# Results of a calculation of substitution energy, change in volume per atom and distance to the site's neighbours for point defects in crystals that contain copper

Collected here are the substitution energy, change in volume per atom and distance to the site's neighbours of 9 point defects in crystals that contain copper. None of the values is taken from experiment, since each was obtained in a PET-OMAD-S calculation with UPET 0.3.1.

```json
[
  {"crystal": "CaCu2O3", "crystal structure": "Pmmn", "defect": "In-doped, cell of 48 atoms", "substitution energy (eV)": 3.19, "change in volume (%)": -0.8, "mean distance to neighbours (Å)": 2.223},
  {"crystal": "Cu3SbSe4", "crystal structure": "I-42m", "defect": "P-doped, cell of 32 atoms", "substitution energy (eV)": 0.24, "change in volume (%)": -2.5, "mean distance to neighbours (Å)": 2.333},
  {"crystal": "GaCuSe2", "crystal structure": "I-42d", "defect": "Al-doped, cell of 32 atoms", "substitution energy (eV)": -0.56, "change in volume (%)": -0.1, "mean distance to neighbours (Å)": 2.413},
  {"crystal": "Ba2CuHgO4", "crystal structure": "P4/mmm", "defect": "Y-doped, cell of 32 atoms", "substitution energy (eV)": -1.82, "change in volume (%)": -2.5, "mean distance to neighbours (Å)": 2.437},
  {"crystal": "GaCuS2", "crystal structure": "I-42d", "defect": "Hg-doped, cell of 32 atoms", "substitution energy (eV)": 1.31, "change in volume (%)": 2.6, "mean distance to neighbours (Å)": 2.509},
  {"crystal": "Cu2ZnSnSe4", "crystal structure": "I-4", "defect": "Y-doped, cell of 32 atoms", "substitution energy (eV)": -2.57, "change in volume (%)": 0.7, "mean distance to neighbours (Å)": 2.690},
  {"crystal": "AlCuPt2", "crystal structure": "P4/mmm", "defect": "Ge-doped, cell of 32 atoms", "substitution energy (eV)": 1.53, "change in volume (%)": 0.4, "mean distance to neighbours (Å)": 2.700},
  {"crystal": "ZrCu4Ag", "crystal structure": "F-43m", "defect": "W-doped, cell of 24 atoms", "substitution energy (eV)": 3.19, "change in volume (%)": -1.8, "mean distance to neighbours (Å)": 2.831},
  {"crystal": "Al4CuPt", "crystal structure": "I422", "defect": "Sn-doped, cell of 24 atoms", "substitution energy (eV)": 0.50, "change in volume (%)": 2.0, "mean distance to neighbours (Å)": 3.056}
]
```

Sorting the crystals by distance to the site's neighbours does not bring their substitution energy into any recognizable order. Energies of the defects are given for neutral defects and for exchange of atoms with the pure elements.